Density of states near the Fermi level and Fermi velocity for crystals that contain nickel

We calculated the density of states near the Fermi level and Fermi velocity for 11 crystals that contain nickel with AM05 in Elk 10.4.9, and the results are listed below. The crystal structures themselves come from an earlier relaxation with PBEsol, a separate method. Unlike the other columns, the mean atomic mass is not calculated from the crystal structure but from the formula alone.

| crystal | structure | DOS within 0.2 eV of the Fermi level (states/eV per atom) | mean Fermi velocity (×10⁵ m/s) | mean atomic mass (u) |
|---|---|---|---|---|
| TiNi | P2_1/m | 0.70 | 2.0 | 53.3 |
| AlNiCuIr | P4mm | 0.69 | 3.1 | 85.4 |
| CrNiSe2 | P-3m1 | 0.67 | 3.3 | 67.2 |
| TiNi | CsCl type | 1.37 | 3.5 | 53.3 |
| Hf2MnNi | P4/mmm | 0.74 | 3.5 | 117.7 |
| AlNi2W | Heusler | 0.65 | 3.9 | 82.1 |
| NiSe | NiAs type | 0.63 | 4.2 | 68.8 |
| Al2NiRu | P4/mmm | 0.36 | 5.3 | 53.4 |
| NiSi2 | fluorite | 0.30 | 6.6 | 38.3 |
| AlNi | CsCl type | 0.41 | 7.3 | 42.8 |
| Al2NiCu | P4/mmm | 0.23 | 9.0 | 44.1 |

There is a tendency here: a higher Fermi velocity usually goes along with a lower density of states near the Fermi level. TiNi (CsCl type) and AlNiCuIr go against this. With 3.5 ×10⁵ m/s, TiNi (CsCl type) has the higher Fermi velocity (for AlNiCuIr it is 3.1 ×10⁵ m/s), but the density of states near the Fermi level of TiNi (CsCl type), 1.37 states/eV per atom, is higher than that of AlNiCuIr, 0.69 states/eV per atom. The 5 crystals that contain aluminium have a mean Fermi velocity of 5.7 ×10⁵ m/s. For the others, the mean is 3.9 ×10⁵ m/s.